Below, 16 crystals that contain sulfur are compared by their density, band gap and mean nearest-neighbour distance, each calculated with HSE06+D3 as implemented in VASP.

| crystal | structure | density (g/cm³) | band gap (eV) | mean nearest-neighbour distance (Å) |
|---|---|---|---|---|
| H5C5SN3 | P-1 | 1.5 | 3.1 | 1.18 |
| AlS | P6_3/mmc | 2.2 | 2.5 | 2.30 |
| P4SeS5 | P1 | 2.5 | 3.1 | 2.13 |
| SiTeS | Ima2 | 3.2 | 2.1 | 2.26 |
| Mg2Al2Te2S3 | P-3m1 | 3.5 | 3.0 | 2.42 |
| ZrS3 | P2_1/m | 3.7 | 2.0 | 2.32 |
| Mg2Ga2Te2S3 | P-3m1 | 4.2 | 2.1 | 2.43 |
| Ga4Se3S | Cm | 4.7 | 2.1 | 2.41 |
| In2Sb2SeS | Pm | 5.0 | 1.5 | 2.64 |
| HfS2 | R-3m | 5.8 | 1.9 | 2.53 |
| BiSb5Te3Se4S2 | P1 | 6.0 | 1.2 | 2.72 |
| Hf2TiSe4S2 | C2/m | 6.2 | 0.8 | 2.54 |
| Ga2Bi2Te3S3 | Pm | 6.4 | 0.5 | 2.63 |
| In2Bi2Te3S3 | Pm | 6.4 | 1.0 | 2.73 |
| Bi6Te3SeS5 | Cm | 7.0 | 1.8 | 2.83 |
| Bi6Te3Se2S4 | Cm | 7.1 | 1.7 | 2.84 |

There is a general trend for the mean nearest-neighbour distance to be larger where the density is higher. Hf2TiSe4S2 does not fit this tendency: its density is higher than that of In2Sb2SeS (6.2 g/cm³ against 5.0 g/cm³), yet its mean nearest-neighbour distance is smaller (2.54 Å against 2.64 Å). Ga2Bi2Te3S3 and BiSb5Te3Se4S2 also go against the tendency. With 6.4 g/cm³, Ga2Bi2Te3S3 has the higher density of the two (BiSb5Te3Se4S2: 6.0 g/cm³), but its mean nearest-neighbour distance of 2.63 Å is smaller than the 2.72 Å found for BiSb5Te3Se4S2. The mean nearest-neighbour distance spans from 1.18 Å for H5C5SN3 up to 2.84 Å for Bi6Te3Se2S4.